Calculated Poisson's ratio and formation energy of crystals of three elements

Calculations with PET-OMAD-S in UPET 0.3.1 gave the Poisson's ratio and formation energy shown here. The table contains 8 crystals of three elements.

| crystal | structure | Poisson's ratio | formation energy (eV/atom) |
|---|---|---|---|
| Ca3PbTe4 | Pm-3m | 0.2567 | -1.331 |
| Na3PSe4 | I-43m | 0.3545 | -0.742 |
| SiGe2Sn | P-4m2 | 0.2944 | 0.061 |
| In4BP5 | Cm | 0.2935 | -0.088 |
| TiPdSi2 | Pmc2_1 | 0.3574 | -0.558 |
| Al5Sb4As | Cm | 0.2662 | -0.169 |
| Pt2SiGe | P2_1/m | 0.3499 | -0.625 |
| Sn4As3P | Pm-3m | 0.3038 | -0.086 |

The Poisson's ratio varies without a clear pattern when the crystals are compared by formation energy. SiGe2Sn has the highest formation energy, with 0.061 eV/atom. Ca3PbTe4 has the lowest, with -1.331 eV/atom.